# Calculated volume per atom, minimum direct gap and density for crystals of space group I-4

The table lists the volume per atom, minimum direct gap and density of 12 crystals of space group I-4, calculated with r2SCAN in the unnamed code. The formula alone fixes the mean atomic mass, so it is not a calculated result.

| crystal | volume per atom (Å³) | mean atomic mass (u) | minimum direct gap (eV) | density (g/cm³) |
|---|---|---|---|---|
| CsAs4F13 | 16.941 | 37.8 | 6.1 | 3.701 |
| BAsO4 | 11.424 | 25.0 | 6.0 | 3.627 |
| CsSb4F13 | 17.420 | 48.2 | 5.5 | 4.591 |
| AlAsO4 | 16.295 | 27.7 | 5.4 | 2.818 |
| CsP4F13 | 17.321 | 28.0 | 5.1 | 2.683 |
| Li2InBS4 | 18.822 | 33.5 | 3.5 | 2.953 |
| ScAl2InN4 | 12.497 | 33.7 | 3.3 | 4.481 |
| NaAuRe2O8 | 13.918 | 60.0 | 1.7 | 7.162 |
| ZnCdGe2P4 | 21.162 | 55.9 | 1.4 | 4.384 |
| CdAgAuSiS4 | 22.057 | 71.7 | 1.1 | 5.397 |
| BeAg2SnSe4 | 24.508 | 82.4 | 0.9 | 5.584 |
| Cu2ZnSnS4 | 19.824 | 54.9 | 0.5 | 4.601 |

The minimum direct gap peaks at 6.1 eV for CsAs4F13 and bottoms out at 0.5 eV for Cu2ZnSnS4. The mean atomic mass and the minimum direct gap largely move in opposite directions. CsAs4F13 breaks the pattern relative to AlAsO4. Its mean atomic mass is higher (37.8 u against 27.7 u), and still its minimum direct gap is larger (6.1 eV against 5.4 eV). Likewise, CsSb4F13 shows a higher mean atomic mass than Li2InBS4 (48.2 u versus 33.5 u) and still has a minimum direct gap (5.5 eV) that is larger than that of Li2InBS4 (3.5 eV). The mean minimum direct gap is 5.8 eV for the 3 crystals that contain arsenic and 2.6 eV for all others.